Calculated values of volume per atom and lattice parameter c across crystals of the WC type

What follows is a table of volume per atom and lattice parameter c for 15 crystals of the WC type, computed with VASP at the LAK level. The mean atomic mass listed here follows from the formula and is therefore independent of the calculations.

```
crystal  mean atomic mass (u)  volume per atom (Å³)  c (Å)
ZrHf                    134.9                  24.1  5.177
LiMg                     15.6                  21.2  5.076
MoSb                    108.9                  20.4  3.607
HfGa                    124.1                  20.1  4.576
HfS                     105.3                  17.5  3.466
AlP                      29.0                  16.6  2.999
PtRu                    148.1                  15.1  4.441
InN                      64.4                  13.5  2.944
TaN                      97.5                  11.1  2.917
MoC                      54.0                  10.6  2.841
WC                       97.9                  10.5  2.846
MoN                      55.0                  10.4  2.875
WN                       98.9                  10.3  2.917
VN                       32.5                   8.8  2.662
CrN                      33.0                   8.2  2.610
```

Among the crystals listed, the largest lattice parameter c belongs to ZrHf (5.177 Å) and the smallest lattice parameter c to CrN (2.610 Å). Across the table, crystals with a larger lattice parameter c tend to have a larger volume per atom as well, although the trend is not strict.

Set against MoC, WN breaks the pattern: with 2.917 Å its lattice parameter c is larger than the 2.841 Å of MoC, but with 10.3 Å³ its volume per atom is smaller than the 10.6 Å³ of MoC. The crystals PtRu and HfS likewise depart from the tendency. Although PtRu has the larger lattice parameter c of the two, 4.441 Å against 3.466 Å for HfS, it shows the smaller volume per atom, 15.1 Å³ against 17.5 Å³. The mean lattice parameter c is 4.406 Å among the 3 crystals that contain hafnium and 3.228 Å among the rest. The lattice parameter c increases throughout the series CrN 2.610 Å, MoN 2.875 Å, WN 2.917 Å, in which only one element changes, going down its group.